The table below lists the basal-plane Drude plasma energy, c-axis product of resistivity and mean free path and volume per atom of 6 crystals of space group I4/mmm, all calculated with PBE in VASP 6.6.1.

| crystal | basal-plane Drude plasma energy (eV) | c-axis product of resistivity and mean free path (×10⁻¹⁶ Ω m²) | volume per atom (Å³) |
|---|---|---|---|
| LuPb2 | 6.9 | 10.7 | 28.86 |
| CoNi2Cu2 | 5.6 | 10.1 | 11.33 |
| TlCu2S2 | 3.2 | 53.1 | 19.79 |
| NbAl3 | 1.6 | 62.3 | 16.04 |
| PtRu4 | 8.1 | 11.6 | 14.18 |
| LaNi2Ge2 | 4.1 | 9.7 | 17.64 |

We see no clear connection between basal-plane Drude plasma energy and volume per atom across these crystals. Among the crystals in the table, LuPb2 has the largest volume per atom at 28.86 Å³, and CoNi2Cu2 has the smallest at 11.33 Å³.